**Densities of states near the Fermi level across crystals that contain zirconium**

Calculations with revPBE in Quantum ESPRESSO gave the densities of states near the Fermi level listed here. The table holds 14 crystals that contain zirconium. These calculations start from structures relaxed with PBEsol. Mean atomic mass comes from the formula alone. No calculation is needed.

```
crystal     structure  mean atomic mass (u)  DOS within 0.2 eV of the Fermi level (states/eV per atom)
ZrNbGe2O6        Pmm2                    43                                                      0.223
ZrTiSe4         I-4m2                    76                                                      0.226
ZrWTe8           P422                   130                                                      0.286
SrZrB4C4         P4/m                    27                                                      0.097
ZrTaC2         P4/nmm                    74                                                      0.231
ZrHfNbN3         I4mm                    67                                                      0.359
NaZr2GaO6      P4/mmm                    37                                                      0.483
Zr3Hf2N5         R-3m                    70                                                      0.341
Zr2TiTaSi4       Pmm2                    65                                                      0.434
ZrNbPb2O6        Pmm2                    69                                                      0.289
ScZrCo4         F-43m                    62                                                      1.046
Zr2V            P-6m2                    78                                                      1.300
ZrHf2CN2        P-3m1                    81                                                      0.269
Zr2TiWSi4        Pmm2                    66                                                      0.454
```

Knowing the mean atomic mass of a crystal here does not help to guess its density of states near the Fermi level. Zr2V has the highest density of states near the Fermi level, at 1.300 states/eV per atom. SrZrB4C4 has the lowest, at 0.097 states/eV per atom. Split the table in two. The 3 crystals that contain carbon have a mean density of states near the Fermi level of 0.199 states/eV per atom. The rest have a mean of 0.495 states/eV per atom.